**Computed maximum atomic spin moment and mean nearest-neighbour distance of films with (010) faces**

Below are the maximum atomic spin moment and mean nearest-neighbour distance of 9 films with (010) faces. All values come from PBEsol calculations run in the unnamed plane-wave code.

```
crystal,crystal structure,film,max. spin moment of an atom (μB),mean nearest-neighbour distance (Å)
CoRh(010),Amm2,3.7 Å,1.940,2.3999
Fe6Co5Ni(010),Cmmm,5.9 Å,2.844,2.3823
MnFeCo(010),–,"8 Å, Mn at the surface",2.734,2.3742
Co2Pd4Si3(010),Amm2,20.6 Å,0.761,2.3336
MnFeP2(010),Pmn2_1,15.5 Å,1.799,2.2281
Ba3IrO6(010),C2/m,6.0 Å,1.145,2.1080
CrW2MoN4(010),Cm,7.1 Å,1.178,2.0356
CrCo2Pd3O6(010),C2/m,4.3 Å,1.881,1.8797
MgVO3(010),Cmcm,5.1 Å,0.716,1.8152
```

There is a positive tendency: where the maximum atomic spin moment is larger, the mean nearest-neighbour distance is usually larger. One exception is CrCo2Pd3O6(010) compared with Co2Pd4Si3(010). Its maximum atomic spin moment of 1.881 μB exceeds the 0.761 μB of Co2Pd4Si3(010), while its mean nearest-neighbour distance of 1.8797 Å is smaller than the 2.3336 Å of Co2Pd4Si3(010). At 2.3999 Å, the mean nearest-neighbour distance of CoRh(010) is the largest in the set. The mean nearest-neighbour distance of MgVO3(010), 1.8152 Å, is the smallest.